The 6 crystals of space group Ibam in the table come with their volume per atom, lattice parameter c, density and lattice parameter b. These are SevenNet-l3i5 results from SevenNet.

| crystal | volume per atom (Å³) | c (Å) | density (g/cm³) | b (Å) |
|---|---|---|---|---|
| Rb2MnTe2 | 41.070 | 7.158 | 3.89 | 14.94 |
| Sr2ZnBi2 | 34.836 | 7.026 | 6.28 | 13.95 |
| Na3AgS2 | 23.730 | 7.025 | 2.81 | 12.63 |
| Rb2MnSe2 | 34.563 | 6.709 | 3.69 | 14.03 |
| Rb2MnS2 | 30.423 | 6.462 | 3.17 | 13.25 |
| Y2Br3N | 24.985 | 6.316 | 4.78 | 13.51 |

The volume per atom tends to follow the lattice parameter b. Higher values of one mostly come with higher values of the other. An example against the trend: Rb2MnSe2 has a lattice parameter b of 14.03 Å, Sr2ZnBi2 one of 13.95 Å. The volume per atom of Rb2MnSe2 is 34.563 Å³, which is smaller than 34.836 Å³ for Sr2ZnBi2. Of all entries, Rb2MnTe2 has the largest volume per atom, 41.070 Å³. Na3AgS2 has the smallest one, 23.730 Å³.